Calculated volume per atom, band gap and effective hole mass of crystals that contain niobium

Calculations with RPBE in SIESTA provided the volume per atom, band gap and effective hole mass of 6 crystals that contain niobium, which are presented in the following table.

```
crystal	structure	volume per atom (Å³)	band gap (eV)	hole mass (mₑ)
Sc2TaNbO8	P2	12.155	3.48	2.622
Li2TaNbO6	R3	11.235	3.44	2.012
Ba2NbAlO6	Fm-3m	13.287	2.88	1.208
Ta2NbVO10	Pm	14.052	1.54	2.240
TaNbTl6O8	Amm2	22.564	1.27	0.777
NbGaC2	P6_3mc	13.965	0.32	0.652
```

For most pairs of crystals in the table, the one with the larger effective hole mass also has the larger band gap. An exception is Ta2NbVO10. Its effective hole mass (2.240 mₑ) is larger than that of Li2TaNbO6 (2.012 mₑ), yet its band gap, 1.54 eV, is smaller than the 3.44 eV of Li2TaNbO6.